## Exercise on point defects in crystals that contain calcium: density of states near the Fermi level and distance to the site's neighbours

The table below lists the density of states near the Fermi level and distance to the site's neighbours of 6 point defects in crystals that contain calcium, all calculated with PBEsol in SIESTA.

```
crystal      crystal structure                      defect  DOS within 0.4 eV of the Fermi level (states/eV per atom)  mean distance to neighbours (Å)
CaLi2              cubic Laves  Na-doped, cell of 24 atoms                                                      0.700                           3.6105
CaCuO2                  P4/mmm                      25% Ag                                                      0.189                           2.0635
CaPt2              cubic Laves                    6.25% Au                                                      0.579                           2.7267
Ca3ZnCu2O6                P2/m                     16.7% N                                                      0.339                           1.7900
Ca3Cu2Cl2O4             I4/mmm                       25% P                                                      0.331                           2.2292
Ba2CaOsO6                Fm-3m                     16.7% N                                                      0.286                           1.7523
```

In most cases, the crystal with the larger distance to the site's neighbours also has the higher density of states near the Fermi level. Compare CaCuO2 with 25% Ag with Ca3ZnCu2O6 with 16.7% N. Although CaCuO2 with 25% Ag has the larger distance to the site's neighbours of the two (2.0635 Å against 1.7900 Å), its density of states near the Fermi level of 0.189 states/eV per atom is lower than the 0.339 states/eV per atom of Ca3ZnCu2O6 with 16.7% N. No crystal in the table exceeds Na-doped CaLi2 in distance to the site's neighbours (3.6105 Å), and none falls below Ba2CaOsO6 with 16.7% N (1.7523 Å).